I calculated the degree of spin polarisation near the Fermi level, maximum atomic spin moment and Fermi velocity of 9 crystals of two elements with r2SCAN, using VASP 6.6.1, and put the results in the table below.

| crystal | structure | degree of spin polarisation (%) | max. spin moment of an atom (μB) | mean Fermi velocity (×10⁵ m/s) |
|---|---|---|---|---|
| CrIr3 | Cu3Au type | 38.84 | 2.504 | 5.82 |
| CoAg | R-3m | 50.05 | 1.992 | 5.61 |
| RuGe2 | I4/mmm | 38.55 | 0.743 | 4.70 |
| CoRu | P4/mmm | 16.18 | 1.385 | 4.06 |
| CrAs | NiAs type | 87.67 | 3.251 | 4.04 |
| FeMo | P4/nmm | 13.41 | 2.656 | 3.97 |
| FeW3 | Fm-3m | 22.13 | 2.520 | 3.32 |
| VCl2 | fluorite | 100.00 | 2.755 | 1.73 |
| ErMg | CsCl type | 56.23 | 2.782 | 1.50 |

In general, the Fermi velocity goes down as the maximum atomic spin moment goes up. Where the maximum atomic spin moment is larger, the Fermi velocity tends to be lower. One case that doesn't fit is CrIr3 compared with RuGe2. The maximum atomic spin moment of CrIr3 is 2.504 μB and that of RuGe2 is 0.743 μB, but the Fermi velocity of CrIr3 (5.82 ×10⁵ m/s) is higher than the 4.70 ×10⁵ m/s of RuGe2. I also see this with CrAs compared to FeW3. The maximum atomic spin moment of CrAs is larger, 3.251 μB against 2.520 μB, while its Fermi velocity is higher, 4.04 ×10⁵ m/s against 3.32 ×10⁵ m/s. CrIr3 and FeW3 are a good example that a similar maximum atomic spin moment doesn't mean a similar Fermi velocity. The maximum atomic spin moment values are 2.504 μB and 2.520 μB, the Fermi velocity values 5.82 ×10⁵ m/s and 3.32 ×10⁵ m/s.